Calculated outward shift of the neighbours, maximum shift of a host atom and defect formation energy of germanium vacancies

We calculate the outward shift of the neighbours, maximum shift of a host atom and defect formation energy of 17 germanium vacancies with MACE-MPA-0, using MACE 0.3.16, and collect the results in the table below.

| crystal | crystal structure | defect | mean outward shift of neighbours (Å) | max. shift of a host atom (Å) | defect formation energy (eV) |
|---|---|---|---|---|---|
| MoGe2 | Pnma | Ge vacancy (10-fold site), cell of 23 atoms | 0.00 | 0.160 | 1.792 |
| Si3Ge3N8 | P-6 | Ge vacancy, cell of 27 atoms | 0.00 | 0.127 | 9.250 |
| Si8Ge3Sn | P3m1 | Ge vacancy (site 3 of 3), cell of 35 atoms | −0.20 | 0.293 | 2.694 |
| Si2GeN4 | Cc | Ge vacancy, cell of 27 atoms | 0.07 | 0.251 | 8.395 |
| SiGe6 | R-3m | Ge vacancy (site 5 of 6), cell of 55 atoms | −0.58 | 2.035 | 2.003 |
| ZrHfGe2O8 | I-4 | Ge vacancy (site 1 of 2), cell of 23 atoms | 0.16 | 0.167 | 10.349 |
| GeSnO4 | Cmmm | Ge vacancy, cell of 23 atoms | 0.15 | 0.233 | 10.970 |
| ZnGeN2 | R-3m | Ge vacancy, cell of 27 atoms | 0.29 | 0.294 | 2.480 |
| Hf2Ge | I4/mcm | Ge vacancy, cell of 23 atoms | −0.03 | 0.071 | 1.039 |
| SiGeSn2 | P3m1 | Ge vacancy (next to 4 Si), cell of 31 atoms | −0.63 | 2.199 | 1.284 |
| SiGe2Sn | P3m1 | Ge vacancy (next to 1 Si and 3 Sn), cell of 31 atoms | −0.42 | 0.439 | 0.834 |
| HfSiGe2O8 | P2 | Ge vacancy (site 1 of 2), cell of 23 atoms | 0.13 | 0.264 | 9.774 |
| SiGe | Pmma | Ge vacancy, cell of 31 atoms | −0.30 | 0.408 | 2.284 |
| Si2Ge3Sn | P3m1 | Ge vacancy (next to 1 Si and 3 Sn), cell of 23 atoms | −0.37 | 0.428 | 0.695 |
| SiGe3Sn2N8 | Pm | Ge vacancy (site 3 of 3), cell of 27 atoms | −0.04 | 0.273 | 8.298 |
| Si2Ge3C3 | P3m1 | Ge vacancy (site 2 of 3), cell of 31 atoms | −0.30 | 0.445 | −1.563 |
| Ge3C | P6_3mc | Ge vacancy (next to 3 C), cell of 31 atoms | −0.01 | 2.162 | 0.165 |

- The largest maximum shift of a host atom belongs to the Ge vacancy in SiGeSn2, with 2.199 Å. At the other end, the maximum shift of a host atom of the Ge vacancy in Hf2Ge is smallest, with 0.071 Å.
- The data show a broad trend in which the outward shift of the neighbours is smaller where the maximum shift of a host atom is larger.
- The tendency does not hold for the Ge vacancy in ZnGeN2 and the Ge vacancy in Hf2Ge. With a maximum shift of a host atom of 0.294 Å, the Ge vacancy in ZnGeN2 exceeds the Ge vacancy in Hf2Ge (0.071 Å) in this respect, but its outward shift of the neighbours of 0.29 Å is larger than that of the Ge vacancy in Hf2Ge, which is −0.03 Å.

The defect energies describe neutral defects, with atoms exchanged with the pure elements.